## Computed net spin moment per atom and band gap of crystals that contain chromium

I calculated net spin moment per atom and band gap for 12 crystals that contain chromium with HSE06, using VASP. The results are collected in the table below. All structures used here had first been relaxed with PBE.

```
crystal    structure  net moment per atom (μB)  band gap (eV)
MgCr4S8          R3m                      0.77            0.0
MgCr4Se8         R3m                      0.79            0.0
MnCrTe2       P4/mmm                      2.25            0.0
ZrHf2CrN4       Pmm2                      0.39            0.0
MgCr4Te8        R-3m                      0.88            0.0
Cr4AlCuS8      F-43m                      0.86            1.5
CrAuS2          R-3m                      0.75            1.7
CuCrO2          C2/m                      0.00            3.1
CrFeO3           R3c                      0.00            3.1
YCrO3           R-3c                      0.00            4.5
LuCrO3          R-3c                      0.00            4.6
LiCrO2          C2/m                      0.00            4.7
```

I separated the 5 crystals that contain oxygen from the rest. Their mean net spin moment per atom is 0.00 μB, that of the rest 0.96 μB. The net spin moment per atom and the band gap tend to move in opposite directions: a larger net spin moment per atom usually comes with a smaller band gap. This does not hold for Cr4AlCuS8 and ZrHf2CrN4. Although Cr4AlCuS8 has the larger net spin moment per atom (0.86 μB against 0.39 μB), its band gap of 1.5 eV is larger than that of ZrHf2CrN4, 0.0 eV.